### Computed distance to the site's neighbours, change in volume per atom and substitution energy of point defects in crystals that contain zinc

This table lists distance to the site's neighbours, change in volume per atom and substitution energy for 15 point defects in crystals that contain zinc. All values were calculated with r2SCAN in VASP.

| crystal | crystal structure | defect | mean distance to neighbours (Å) | change in volume (%) | substitution energy (eV) |
|---|---|---|---|---|---|
| ZnS | wurtzite | N-doped, cell of 36 atoms | 1.96 | -2.85 | 3.446 |
| Mg3ZnO4 | C2/m | Cu-doped, cell of 32 atoms | 2.13 | -0.16 | 2.096 |
| ScZnGaO4 | R3m | F-doped, cell of 28 atoms | 2.27 | 2.27 | 0.874 |
| Cu2ZnSnSe4 | I-4 | Si-doped, cell of 32 atoms | 2.33 | 2.67 | 2.613 |
| ZnSnP2 | I-42d | As-doped, cell of 32 atoms | 2.53 | 2.18 | 3.340 |
| Zn3SeS2 | P3m1 | Cd-doped, cell of 36 atoms | 2.56 | 1.53 | 0.553 |
| MgZn2CdS4 | P3m1 | In-doped, cell of 32 atoms | 2.58 | 1.03 | 1.308 |
| ZnCd5Te5Se | P3m1 | As-doped, cell of 36 atoms | 2.59 | -1.54 | 1.533 |
| ZnHgTeS | Pmm2 | Sb-doped, cell of 32 atoms | 2.65 | -0.29 | 1.175 |
| ZnCu2GeTe4 | I-42m | Mn-doped, cell of 32 atoms | 2.69 | 2.00 | -0.270 |
| MgZnSe2 | I-42d | In-doped, cell of 32 atoms | 2.74 | 1.81 | 2.636 |
| ZnSnSb2 | I-42d | In-doped, cell of 32 atoms | 2.82 | -0.33 | -0.146 |
| MgZn2 | cubic Laves | Sc-doped, cell of 24 atoms | 3.04 | 0.65 | -0.914 |
| K4ZnAsP | R3m | Rb-doped, cell of 28 atoms | 3.74 | 0.80 | 0.079 |
| RbZn4As3 | P4/mmm | Sr-doped, cell of 32 atoms | 3.87 | -2.32 | -0.220 |

The distance to the site's neighbours ranges from 1.96 Å for N-doped ZnS to 3.87 Å for Sr-doped RbZn4As3. A larger distance to the site's neighbours tends to go with a lower substitution energy. Compare In-doped MgZnSe2 with F-doped ScZnGaO4. The distance to the site's neighbours of In-doped MgZnSe2, 2.74 Å, is larger than the 2.27 Å of F-doped ScZnGaO4. The substitution energy of In-doped MgZnSe2, 2.636 eV, is higher than the 0.874 eV of F-doped ScZnGaO4. This goes against the tendency. As-doped ZnSnP2 and Cu-doped Mg3ZnO4 likewise break the pattern. The distance to the site's neighbours is larger for As-doped ZnSnP2 (2.53 Å) than for Cu-doped Mg3ZnO4 (2.13 Å). The substitution energy of As-doped ZnSnP2 (3.340 eV) is still higher than that of Cu-doped Mg3ZnO4 (2.096 eV). As-doped ZnSnP2 and Cd-doped Zn3SeS2 are close in distance to the site's neighbours (2.53 Å and 2.56 Å). They are far apart in substitution energy (3.340 eV and 0.553 eV).